The band gap and formation energy of crystals of space group Imm2 that contain cadmium

Using PBEsol in GPAW, we calculated the band gap and formation energy of 9 crystals of space group Imm2 that contain cadmium, and the results are collected in the table below. The figure for mean atomic mass is no product of the calculations: the formula fixes it.

| crystal | mean atomic mass (u) | band gap (eV) | formation energy (eV/atom) |
|---|---|---|---|
| Cd4HgTe4S | 119 | 0.18 | −0.3548 |
| Cd5Te4S | 110 | 0.46 | −0.4152 |
| Cd2SnTeSe2 | 105 | 0.00 | −0.3883 |
| Cd3Te2S | 104 | 0.48 | −0.4478 |
| MnZnCdTe3 | 103 | 0.26 | −0.2062 |
| Cd2HgSeS2 | 95 | 0.24 | −0.4842 |
| Cd4HgS5 | 81 | 0.65 | −0.5560 |
| Zn3Cd | 77 | 0.00 | 0.0767 |
| NbCd2C2 | 68 | 0.00 | 0.8596 |

The band gap and the formation energy pull in opposite directions for most of these crystals, a larger band gap generally coming with a lower formation energy. One pair that breaks the pattern is Cd5Te4S and Cd2HgSeS2. Although Cd5Te4S has a larger band gap (0.46 eV, compared with 0.24 eV for Cd2HgSeS2), its formation energy is higher (−0.4152 eV/atom, compared with −0.4842 eV/atom). Another pair that goes against the trend is MnZnCdTe3 and Cd2SnTeSe2. Although MnZnCdTe3 has a larger band gap (0.26 eV, against 0.00 eV for Cd2SnTeSe2), its formation energy is higher: −0.2062 eV/atom as opposed to −0.3883 eV/atom. Those 5 crystals that contain sulfur come out at 0.40 eV for the mean band gap, and the remaining crystals at 0.07 eV.

Measured band gaps are usually larger than those that PBEsol predicts.